Exercise: comparing formation energy and mean nearest-neighbour distance across crystals that contain yttrium

Using PET-OMAD-S as implemented in UPET, the formation energy and mean nearest-neighbour distance were calculated for 12 crystals that contain yttrium. The results are shown below. The mean atomic mass is taken from the formula, not computed in the calculations.

```
crystal      structure  mean atomic mass (u)  formation energy (eV/atom)  mean nearest-neighbour distance (Å)
YAl3N4              Cm                    28                       −1.34                               1.9319
YAl2N3           P-3m1                    31                       −1.33                               2.1359
YAl3Ga2N6         Pmm2                    33                       −0.91                               2.0480
YSc2AlGa2N6       Pmm2                    36                       −1.17                               2.1233
Y5AlN6            P31m                    46                       −1.62                               2.1288
YScInN3           C2/m                    48                       −1.21                               2.2719
CaYCu3S4         P-43m                    50                       −0.85                               2.4827
YMg2SbC         P4/mmm                    54                       −0.43                               2.4441
Y3InN4           Pm-3m                    55                       −1.34                               2.4086
Y2C               R-3m                    63                       −0.33                               2.4528
YGa2Pd            Cmmm                    84                       −0.77                               2.6331
YV6Sn6          P6/mmm                    85                       −0.29                               2.7713
```

Looking down the formation energy column, the largest value belongs to YV6Sn6 (−0.29 eV/atom) and the smallest to Y5AlN6 (−1.62 eV/atom). Crystals with a higher formation energy mostly have a larger mean nearest-neighbour distance as well. Not every pair follows this. Although YAl3Ga2N6 has a higher formation energy than Y3InN4 (−0.91 eV/atom against −1.34 eV/atom), its mean nearest-neighbour distance is smaller (2.0480 Å against 2.4086 Å). The 7 crystals that contain nitrogen have a mean formation energy of −1.27 eV/atom. The others have a mean of −0.53 eV/atom.